Calculated formation energy, longitudinal speed of sound, melting point and density for crystals of the CsCl type

The table below lists the formation energy, longitudinal speed of sound, melting point and density of 12 crystals of the CsCl type, calculated with r2SCAN in VASP 6.6.1. Melting was simulated with a machine-learned potential, and the result corrected to r2SCAN.

| crystal | formation energy (eV/atom) | longitudinal speed of sound (km/s) | melting point (K) | density (g/cm³) |
|---|---|---|---|---|
| CsCl | -2.235 | 2.921 | 734.28 | 3.933 |
| CsBr | -2.121 | 2.546 | 744.18 | 4.367 |
| AlNi | -0.698 | 6.992 | 2069.73 | 6.065 |
| MgAg | -0.221 | 4.340 | 1064.76 | 6.109 |
| ScRu | -0.575 | 5.542 | 1903.34 | 7.404 |
| AlPd | -0.902 | 5.681 | 1786.63 | 7.793 |
| AlRu | -0.728 | 6.914 | 2609.10 | 8.000 |
| AlRh | -1.176 | 6.618 | 2677.63 | 8.150 |
| TiRu | -0.847 | 6.747 | 2481.60 | 8.551 |
| ZrRu | -0.737 | 5.820 | 2421.88 | 9.211 |
| InPd | -0.557 | 4.117 | 1164.70 | 10.478 |
| MgAu | -0.625 | 3.618 | 1301.30 | 10.540 |

The longitudinal speed of sound and the melting point tend to rise together: where the longitudinal speed of sound is higher, the melting point is usually higher too. Compare AlNi and AlRh: the longitudinal speed of sound is 6.992 km/s for AlNi and 6.618 km/s for AlRh, so AlNi has the higher longitudinal speed of sound. Its melting point, however, is lower: 2069.73 K against 2677.63 K. Another counterexample follows from the values for MgAg and MgAu. The longitudinal speed of sound is 4.340 km/s for MgAg and 3.618 km/s for MgAu, and the melting point is 1064.76 K for MgAg and 1301.30 K for MgAu, so MgAg has the higher longitudinal speed of sound but its melting point is lower. Reading down the longitudinal speed of sound column, the highest value is that of AlNi, 6.992 km/s, and the lowest value is that of CsBr, 2.546 km/s. The 4 crystals that contain aluminium have a mean longitudinal speed of sound of 6.551 km/s. The others have a mean of 4.456 km/s.